Calculated band gap, formation energy and volume per atom for crystals of space group F-43m that contain lead

VASP calculations with r2SCAN gave the band gap, formation energy and volume per atom of the 10 crystals of space group F-43m that contain lead set out in the table.

| crystal | band gap (eV) | formation energy (eV/atom) | volume per atom (Å³) |
|---|---|---|---|
| Na2CdPb | 0.00 | -0.2431 | 24.981 |
| Li2AgPb | 0.00 | -0.2960 | 18.710 |
| Li2CdPb | 0.00 | -0.3180 | 20.592 |
| MgHfTiPbO6 | 2.50 | -2.7559 | 12.594 |
| Fe2PtPb | 0.00 | 0.1829 | 16.007 |
| Mg2CdPb | 0.00 | 0.0524 | 24.434 |
| CaZrHfPbO6 | 3.61 | -3.1427 | 13.956 |
| Au4PbBi | 0.00 | -0.0336 | 21.690 |
| SiPb6O8 | 2.59 | -1.6376 | 20.112 |
| LaTiAlPbO6 | 2.93 | -3.1063 | 11.514 |

For volume per atom, the extremes are Na2CdPb at 24.981 Å³ and LaTiAlPbO6 at 11.514 Å³, the former being the largest and the latter the smallest in the set. By and large, the volume per atom falls as the band gap rises. Crystals whose band gap is larger tend to have a volume per atom that is smaller. It does not hold for SiPb6O8 against Fe2PtPb: band gap 2.59 eV against 0.00 eV, but volume per atom 20.112 Å³ against 16.007 Å³, so the volume per atom of SiPb6O8 is larger.

Whether every crystal here can actually be made is not something these calculations tell us. Some are known only on paper.